Below are work function and surface energy of 15 films that contain zirconium. None of the values is measured. They were computed in VASP 6.6.1 with r2SCAN.

```
crystal,crystal structure,film,work function (eV),surface energy (J/m²)
ZrHfO4(100),Cmmm,3.4 Å,5.946,2.263
ZrAu2(110),I4/mmm,10.0 Å,4.378,1.162
ZrPtSn(110),half-Heusler,13.6 Å,4.185,1.910
ZrAg5(110),P4/mmm,6.2 Å,4.094,1.166
ZrOs2(10-10),P6_3/mmc,9.0 Å,3.984,2.888
ZrHfSn(10-10),P-62m,6.7 Å,3.936,1.941
Zr2TaGe2(100),P4/mbm,6.9 Å,3.765,2.451
Zr3AlIn2(110),P4/mmm,4.4 Å,3.748,1.449
YZrN2(10-10),R-3m,9.5 Å,3.718,2.632
Zr2TaC3(10-10),P-3m1,8.4 Å,3.580,3.478
Zr3Ti3SiGe2(10-10),P-62m,12.1 Å,3.512,2.249
ZrWSi2(010),Pmc2_1,14.9 Å,3.431,1.889
ZrTiC2(11-20),R-3m,6.4 Å,3.327,3.278
Zr3NbC2N2(11-20),R-3m,8.1 Å,2.855,3.066
SrZrO2(11-20),R3m,3.6 Å,2.586,0.482
```

The largest work function belongs to ZrHfO4(100), at 5.946 eV. The smallest belongs to SrZrO2(11-20), at 2.586 eV. Knowing the surface energy of a crystal here says little about its work function. ZrHfO4(100) and Zr3Ti3SiGe2(10-10) have nearly the same surface energy: 2.263 J/m² and 2.249 J/m². Their work functions differ clearly: 5.946 eV and 3.512 eV.